This table holds calculated distance to the site's neighbours and change in volume per atom for 13 point defects in crystals that contain oxygen. The method was SevenNet-l3i5+D3(BJ), and the program was SevenNet.

```json
[
  {"crystal": "CsHSO4", "crystal structure": "P2_1/c", "defect": "N-doped, cell of 28 atoms", "mean distance to neighbours (Å)": 1.344, "change in volume (%)": 1.508},
  {"crystal": "CrO3", "crystal structure": "Ama2", "defect": "V-doped, cell of 32 atoms", "mean distance to neighbours (Å)": 1.759, "change in volume (%)": -2.014},
  {"crystal": "SrTiO3", "crystal structure": "I4/mcm", "defect": "H-doped, cell of 40 atoms", "mean distance to neighbours (Å)": 1.964, "change in volume (%)": -0.892},
  {"crystal": "LaYTa2O8", "crystal structure": "P2", "defect": "W-doped, cell of 24 atoms", "mean distance to neighbours (Å)": 2.040, "change in volume (%)": 0.239},
  {"crystal": "Sr2TiMnO6", "crystal structure": "Fm-3m", "defect": "F-doped, cell of 40 atoms", "mean distance to neighbours (Å)": 2.052, "change in volume (%)": 1.269},
  {"crystal": "ZrTi2Pb3O9", "crystal structure": "Pm", "defect": "11.1% N", "mean distance to neighbours (Å)": 2.095, "change in volume (%)": 1.425},
  {"crystal": "MgCdSn2O6", "crystal structure": "R3", "defect": "16.7% N", "mean distance to neighbours (Å)": 2.187, "change in volume (%)": 1.988},
  {"crystal": "Li2ScInO4", "crystal structure": "I-4m2", "defect": "Mn-doped, cell of 32 atoms", "mean distance to neighbours (Å)": 2.198, "change in volume (%)": 1.939},
  {"crystal": "ZrO2", "crystal structure": "rutile", "defect": "25% F, +1% biaxial strain in the (001) plane", "mean distance to neighbours (Å)": 2.249, "change in volume (%)": 3.387},
  {"crystal": "In2O3", "crystal structure": "R-3c", "defect": "12.5% Cd", "mean distance to neighbours (Å)": 2.328, "change in volume (%)": 1.898},
  {"crystal": "Mg3Nb6O11", "crystal structure": "P-3m1", "defect": "Mo-doped, cell of 40 atoms", "mean distance to neighbours (Å)": 2.347, "change in volume (%)": -0.121},
  {"crystal": "SrRu2O6", "crystal structure": "P-31m", "defect": "Cl-doped, cell of 27 atoms", "mean distance to neighbours (Å)": 2.404, "change in volume (%)": 3.125},
  {"crystal": "VZn2AsO7", "crystal structure": "Cm", "defect": "Br-doped, cell of 33 atoms", "mean distance to neighbours (Å)": 2.433, "change in volume (%)": 3.858}
]
```

A larger distance to the site's neighbours usually goes with a larger change in volume per atom in this table. Not all pairs follow the trend. Mo-doped Mg3Nb6O11 has a larger distance to the site's neighbours than N-doped CsHSO4 (2.347 Å vs. 1.344 Å). Its change in volume per atom is smaller, though: -0.121 % vs. 1.508 %. In2O3 with 12.5% Cd and MgCdSn2O6 with 16.7% N are another exception. In2O3 with 12.5% Cd has the larger distance to the site's neighbours, 2.328 Å against 2.187 Å. Yet its change in volume per atom is smaller, 1.898 % against 1.988 %.